Band gaps of crystals that contain oxygen

This page collects 20 crystals that contain oxygen together with their band gaps, which we calculated with TPSS using VASP. The crystal structures used here had been relaxed beforehand with r2SCAN. Note on the columns: the mean atomic mass follows from the formula alone and does not depend on the calculations.

```
crystal	mean atomic mass (u)	band gap (eV)
HfTaO4 (P-42_1m)	71	0.0
Ba2NbSnO6 (I4/m)	58	0.0
OsO2 (rutile)	74	0.0
WS2O (P4/mmm)	66	0.0
RuBiO3 (R3m)	72	0.0
HfTiO (P2/c)	81	0.0
Ba2TaBiO6 (P4/mmm)	76	0.0
Ba2YTaO6 (P4/mmm)	64	0.8
Sc3Si2N3O4 (I-4m2)	25	1.5
TaNO (P2_1/c)	70	2.0
TiO2 (I4_1/amd)	27	2.2
Ba2NbBiO6 (I4/m)	67	2.3
BaTiO3 (I4/m)	47	2.9
HfSnO4 (P2_1/m)	60	3.1
Ca2TiSnO6 (P4/mmm)	34	3.1
Zr2TiGeO8 (Cm)	36	3.3
SrCaZr2O6 (P4/mmm)	41	3.5
TiSi2O6 (C2)	22	4.4
K2BaMgP2O8 (P-3m1)	31	5.8
AlPO4 (C222_1)	20	6.1
```

On the whole, the band gap runs against the mean atomic mass: where the mean atomic mass is higher, the band gap tends to be smaller. HfSnO4 and Sc3Si2N3O4 break the pattern: HfSnO4 has the higher mean atomic mass of the two (60 u versus 25 u), and still its band gap (3.1 eV) is larger than that of Sc3Si2N3O4 (1.5 eV).